Calculated band gaps for crystals of space group Cm

For 12 crystals of space group Cm, the table gives the band gaps as calculated with HSE06@PBE. The calculations were run in GPAW. Before these calculations, the structures had been relaxed with PBEsol. Unlike the other columns, the mean atomic mass was not calculated but taken from the formula.

```json
[
  {"crystal": "AlGa2In2As4P", "mean atomic mass (u)": 72.67, "band gap (eV)": 1.19},
  {"crystal": "GeSnC2", "mean atomic mass (u)": 53.84, "band gap (eV)": 2.86},
  {"crystal": "In2Cd3GeO8", "mean atomic mass (u)": 54.82, "band gap (eV)": 1.74},
  {"crystal": "AlGa2In2P5", "mean atomic mass (u)": 55.09, "band gap (eV)": 2.15},
  {"crystal": "Al3Ga2Sb2As3", "mean atomic mass (u)": 68.87, "band gap (eV)": 1.47},
  {"crystal": "La3Al3N2O6", "mean atomic mass (u)": 44.41, "band gap (eV)": 3.70},
  {"crystal": "Mg2Cd4Te5Se", "mean atomic mass (u)": 101.27, "band gap (eV)": 1.81},
  {"crystal": "ZnCd3HgTe5", "mean atomic mass (u)": 124.12, "band gap (eV)": 1.22},
  {"crystal": "Mg6Te5Se", "mean atomic mass (u)": 71.90, "band gap (eV)": 3.02},
  {"crystal": "MgZnHg3Te5", "mean atomic mass (u)": 132.95, "band gap (eV)": 0.89},
  {"crystal": "Mg4TeSe3", "mean atomic mass (u)": 57.72, "band gap (eV)": 2.81},
  {"crystal": "Al6PN5", "mean atomic mass (u)": 21.91, "band gap (eV)": 2.51}
]
```

La3Al3N2O6 has the largest band gap in the table, 3.70 eV, and MgZnHg3Te5 the smallest, 0.89 eV. There is a general tendency for the band gap to fall as the mean atomic mass rises, though not in every case. Compare Mg6Te5Se and In2Cd3GeO8: the mean atomic mass is higher for Mg6Te5Se (71.90 u, against 54.82 u), but the band gap is larger (3.02 eV, against 1.74 eV). AlGa2In2As4P and Mg6Te5Se have nearly the same mean atomic mass (72.67 u and 71.90 u), but clearly different band gaps: 1.19 eV against 3.02 eV.